We calculated the density of states near the Fermi level, lattice parameter a and density of 11 crystals of space group I4/mmm that contain germanium using WC as implemented in GPAW. The table below collects the values. The mean atomic mass in the table was not a result of the calculations. It followed directly from the chemical formula.

<table>
<tr><th>crystal</th><th>DOS within 0.2 eV of the Fermi level (states/eV per atom)</th><th>mean atomic mass (u)</th><th>a (Å)</th><th>density (g/cm³)</th></tr>
<tr><td>LaCo2Ge2</td><td>0.9</td><td>80.41</td><td>4.03</td><td>7.995</td></tr>
<tr><td>LaNi2Ge2</td><td>0.8</td><td>80.31</td><td>4.16</td><td>7.840</td></tr>
<tr><td>YNi2Ge2</td><td>0.7</td><td>70.31</td><td>4.02</td><td>7.434</td></tr>
<tr><td>SrNi2Ge2</td><td>0.6</td><td>70.05</td><td>4.14</td><td>6.667</td></tr>
<tr><td>LaPd2Ge2</td><td>0.6</td><td>99.40</td><td>4.35</td><td>8.638</td></tr>
<tr><td>LaRh2Ge2</td><td>0.6</td><td>98.00</td><td>4.17</td><td>8.849</td></tr>
<tr><td>LaRu2Ge2</td><td>0.5</td><td>97.26</td><td>4.28</td><td>8.749</td></tr>
<tr><td>SrCu2Ge2</td><td>0.3</td><td>71.99</td><td>4.23</td><td>6.585</td></tr>
<tr><td>CaCu2Ge2</td><td>0.3</td><td>62.49</td><td>4.11</td><td>6.072</td></tr>
<tr><td>LaAu2Ge2</td><td>0.3</td><td>135.62</td><td>4.44</td><td>10.928</td></tr>
<tr><td>LaCu2Ge2</td><td>0.3</td><td>82.25</td><td>4.19</td><td>7.703</td></tr>
</table>

The lattice parameter a ranged from 4.02 Å for YNi2Ge2 to 4.44 Å for LaAu2Ge2. Crystals with a larger lattice parameter a mostly had a higher mean atomic mass as well. One exception was SrNi2Ge2 compared with LaCo2Ge2. Its lattice parameter a was larger, at 4.14 Å versus 4.03 Å, but its mean atomic mass, at 70.05 u, was lower than the 80.41 u of LaCo2Ge2. SrCu2Ge2 and LaRh2Ge2 likewise went against the trend. With 4.23 Å, SrCu2Ge2 had a larger lattice parameter a than LaRh2Ge2 with 4.17 Å, while the mean atomic mass of SrCu2Ge2, 71.99 u, was lower than that of LaRh2Ge2, 98.00 u.